# Table of density of states near the Fermi level and work function for films with (110) faces that contain silver

Here are 6 films with (110) faces that contain silver with their density of states near the Fermi level and work function. The values come from PBE calculations run in SIESTA. Structures: relaxed earlier with PBEsol, then used as they were.

```
crystal,crystal structure,film,DOS within 0.2 eV of the Fermi level (states/eV per atom),work function (eV)
SrAg2(110),Imma,6.0 Å,0.387,2.7
ScAlAg2(110),Heusler,6.9 Å,0.585,3.6
TiAg2Au(110),P4/mmm,9.5 Å,0.686,4.2
AlCoAg(110),I4mm,8.2 Å,0.835,4.4
CoAg(110),P4/nmm,3.9 Å,0.888,4.4
NiAg(110),CsCl type,4.2 Å,1.671,4.5
```

On the whole, work function goes up with density of states near the Fermi level: where the density of states near the Fermi level is higher, the work function tends to be larger too. The largest work function belongs to NiAg(110) (4.5 eV), the smallest to SrAg2(110) (2.7 eV).